Table of electron affinity, surface energy, band gap and ionisation energy for films that contain strontium

This table contains 14 films that contain strontium. For each, the electron affinity, surface energy, band gap and ionisation energy were calculated with HSE06 in VASP.

| crystal | crystal structure | film | electron affinity (eV) | surface energy (J/m²) | band gap (eV) | ionisation energy (eV) |
|---|---|---|---|---|---|---|
| SrTa2O6(11-20) | P-31m | 10.6 Å | 2.856 | 0.92 | 5.83 | 8.687 |
| SrN6(010) | Fddd | 5.7 Å | 1.305 | 0.27 | 5.28 | 6.583 |
| SrAlGaS4(100) | P4/nbm | 11.0 Å | 3.156 | 0.24 | 3.97 | 7.128 |
| SrO2(100) | Cmcm | 12.9 Å | 1.121 | 0.39 | 3.94 | 5.058 |
| SrGeTeO6(11-20) | P312 | 10.2 Å | 4.294 | 1.18 | 3.66 | 7.952 |
| SrAlGaSe4(100) | P4/nbm | 11.5 Å | 3.567 | 0.21 | 3.10 | 6.670 |
| SrW2O6(010) | C2/m | 17.6 Å | 4.174 | 0.92 | 2.62 | 6.791 |
| SrS3(100) | Aea2 | 13.5 Å | 2.828 | 0.28 | 2.24 | 5.067 |
| SrAgBiSe3(010) | P2_1/m | 10.4 Å | 3.717 | 0.39 | 2.18 | 5.893 |
| SrMg2As2(10-11) | P-3m1 | 16.9 Å | 2.101 | 0.52 | 2.05 | 4.150 |
| SrZn2P2(11-20) | P-3m1 | 8.1 Å | 2.353 | 0.71 | 1.92 | 4.272 |
| Sr2ZnAsP(110) | Cmc2_1 | 8.2 Å | 1.712 | 0.85 | 1.62 | 3.335 |
| Sr2ZnBiP(010) | P2_1/m | 4.5 Å | 2.705 | 0.66 | 1.62 | 4.324 |
| SrZnAsF(100) | P4/nmm | 6.1 Å | 2.636 | 0.76 | 1.24 | 3.875 |

No consistent trend connects the band gap with the surface energy here. The mean surface energy is 0.85 J/m² among the 4 crystals that contain oxygen and 0.49 J/m² among the others. SrGeTeO6(11-20) shows the highest surface energy in the table, 1.18 J/m². The lowest surface energy, 0.21 J/m², belongs to SrAlGaSe4(100).